Outward shift of the neighbours and gap between filled and empty levels for a set of oxygen vacancies in crystals that contain oxygen

Calculated with PBE in VASP 6.6.1, the outward shift of the neighbours and gap between filled and empty levels of 9 oxygen vacancies in crystals that contain oxygen are summarized in the following table.

| crystal | crystal structure | defect | mean outward shift of neighbours (Å) | gap between filled and empty levels (eV) |
|---|---|---|---|---|
| LaYO3 | Cm | O vacancy (site 7 of 9), cell of 29 atoms | 0.053 | 0.4 |
| TiGeO4 | Cmmm | O vacancy (next to 2 Ge and 1 Ti), cell of 23 atoms | 0.044 | 0.4 |
| Zr2HfTiO8 | P-42m | O vacancy (4-fold site), cell of 23 atoms | -0.127 | 0.8 |
| Li2TaNbO6 | Amm2 | O vacancy (next to 1 Li, 1 Nb and 1 Ta), cell of 29 atoms | 0.103 | 1.0 |
| Mg2ZnO3 | Immm | O vacancy (site 2 of 2), cell of 29 atoms | -0.045 | 2.1 |
| Zr2SiGeO8 | Cmm2 | O vacancy (site 4 of 4), cell of 23 atoms | -0.085 | 2.5 |
| Al2O3 | R-3 | O vacancy, cell of 39 atoms | -0.032 | 3.7 |
| Si3GeO8 | C2 | O vacancy (site 4 of 4), cell of 23 atoms | -0.312 | 4.5 |
| SiO2 | P2_13 | O vacancy (site 2 of 2), cell of 23 atoms | -0.349 | 5.6 |

The O vacancy in Li2TaNbO6 shows the largest outward shift of the neighbours in the set, 0.103 Å, and the O vacancy in SiO2 the smallest, -0.349 Å. Crystals with a larger outward shift of the neighbours tend to have a smaller gap between filled and empty levels. For the O vacancy in Al2O3 and the O vacancy in Zr2HfTiO8, the trend does not hold: the outward shift of the neighbours is -0.032 Å for the O vacancy in Al2O3 and -0.127 Å for the O vacancy in Zr2HfTiO8, whereas the gap between filled and empty levels is 3.7 eV and 0.8 eV, respectively, so the gap between filled and empty levels of the O vacancy in Al2O3 is larger.